Listed below are the density and mean nearest-neighbour distance of 7 crystals of space group Pmm2, as calculated with PBEsol in GPAW.

| crystal | density (g/cm³) | mean nearest-neighbour distance (Å) |
|---|---|---|
| Si2SnC | 4.503 | 2.098 |
| GaB5As6 | 5.309 | 2.101 |
| Be3AsP | 3.210 | 2.216 |
| Zn3Cd3SeS5 | 5.881 | 2.551 |
| Hf3Ti5Si8 | 6.668 | 2.606 |
| PtRhMo2 | 13.881 | 2.724 |
| Ag3Au3Sn2 | 12.663 | 2.883 |

Of all entries, PtRhMo2 has the highest density (13.881 g/cm³) and Be3AsP the lowest (3.210 g/cm³). Sorting by mean nearest-neighbour distance brings out a trend: the density is mostly higher where the mean nearest-neighbour distance is larger, even if not in every case. Not every pair follows this. Be3AsP has a larger mean nearest-neighbour distance than Si2SnC, 2.216 Å against 2.098 Å, yet its density is lower: 3.210 g/cm³ against 4.503 g/cm³.